Below are 18 crystals that contain titanium with their bulk modulus, band gap and Young's modulus. Every value comes from an optB88-vdW calculation in CP2K 2026.2.

```
crystal       structure  bulk modulus (GPa)  band gap (eV)  Young's modulus (GPa)
TiTaC2           P4/mmm               291.9          0.000                    516
TiC           rock salt               254.2          0.000                    440
HfTiC2           P4/mmm               239.1          0.000                    431
Ti3AuC            Pm-3m               175.0          0.000                    261
TiB           rock salt               173.1          0.000                    211
TiC         zinc blende               167.4          0.470                    118
Ba2TiSnO6         Fm-3m               147.2          2.431                    243
TiPdGe     half-Heusler               130.8          0.684                    125
Ba2TiO4          I4/mmm               105.7          1.806                    146
TiZn3        Cu3Au type                97.7          0.000                    111
BaTiS3             P3m1                62.0          0.670                     31
HfTiS4            P-3m1                42.4          0.327                     70
ZrTiS4            P-3m1                41.6          0.278                     68
TiSeS              P3m1                39.3          0.000                     62
Ti3Se5S            P3m1                36.7          0.000                     58
TiSe2         CdI2 type                35.4          0.000                     55
HfTiCl8              P2                17.9          2.242                     25
TiCl4              P2/c                17.2          2.288                     24
```

The Young's modulus and the bulk modulus tend to rise together: a higher Young's modulus usually comes with a higher bulk modulus. TiSeS and BaTiS3 go against the tendency. With 62 GPa against 31 GPa, the Young's modulus of TiSeS is higher, while its bulk modulus, 39.3 GPa, is lower than that of BaTiS3, 62.0 GPa. TiTaC2 has the highest Young's modulus in the table, 516 GPa, and TiCl4 has the lowest, at 24 GPa. The 5 crystals that contain carbon have a mean Young's modulus of 353 GPa, the others one of 95 GPa.